Listed below are 7 crystals that contain hafnium together with their formation energy, bulk modulus and Debye temperature. These values were obtained from calculations with PBEsol performed in VASP 6.6.1.

```
crystal	structure	formation energy (eV/atom)	bulk modulus (GPa)	elastic Debye temperature (K)
HfTiAsC	P4/mmm	-0.379	166.75	464.85
Hf3Sn3N8	R3	-0.674	112.30	256.24
HfTa3B8	P6/mmm	-0.808	305.77	669.37
Hf2VB6	R-3m	-0.926	269.10	780.80
HfSe2	Pca2_1	-1.180	84.20	248.84
HfNbN	P4/nmm	-1.272	226.69	435.92
ZrHfGe2O8	I-4	-2.720	229.59	554.95
```

The Debye temperature was highest for Hf2VB6, at 780.80 K, and lowest for HfSe2, at 248.84 K. On the whole, the bulk modulus increased with the Debye temperature, so that crystals with a higher Debye temperature mostly had a higher bulk modulus. An exception to this tendency was HfTiAsC: its Debye temperature was higher than that of HfNbN (464.85 K against 435.92 K), yet its bulk modulus was lower (166.75 GPa against 226.69 GPa).